# Computed density of states near the Fermi level and volume per atom for crystals of space group R3m

So we have 13 crystals of space group R3m. For each, the table shows the density of states near the Fermi level and volume per atom, calculated with LDA. The code was VASP.

| crystal | DOS within 0.2 eV of the Fermi level (states/eV per atom) | volume per atom (Å³) |
|---|---|---|
| SiGe3Sn | 0.059 | 23.83 |
| SiGe2Sn | 0.065 | 24.22 |
| GeSn9 | 0.082 | 32.70 |
| Ga5PbP4 | 0.098 | 21.23 |
| Hg2AsI | 0.098 | 32.01 |
| MgGa5P4 | 0.283 | 20.96 |
| CuSnSb2 | 0.359 | 28.13 |
| GeBiSbSe4 | 0.370 | 23.62 |
| Ti5AlRuC3 | 0.432 | 12.09 |
| PdPtSe2 | 0.529 | 18.64 |
| RuAsO3 | 0.608 | 12.47 |
| Fe3Co3Si2 | 0.804 | 10.33 |
| AgPtRu3 | 1.031 | 14.07 |

For the volume per atom, the two ends are GeSn9 at 32.70 Å³ and Fe3Co3Si2 at 10.33 Å³. The density of states near the Fermi level and the volume per atom mostly pull in opposite directions. The crystals with the higher density of states near the Fermi level tend to have the smaller volume per atom. The trend isn't perfect. Compare Hg2AsI with SiGe3Sn. Density of states near the Fermi level: 0.098 states/eV per atom and 0.059 states/eV per atom. Volume per atom: 32.01 Å³ and 23.83 Å³. So Hg2AsI has the higher density of states near the Fermi level, but its volume per atom is larger. Here's another one. CuSnSb2 has the higher density of states near the Fermi level, 0.359 states/eV per atom against 0.098 states/eV per atom for Ga5PbP4. But its volume per atom is larger: 28.13 Å³ against 21.23 Å³. Now group them. Crystals that contain ruthenium: 3 of them, mean volume per atom 12.88 Å³. All the others: mean volume per atom 23.57 Å³.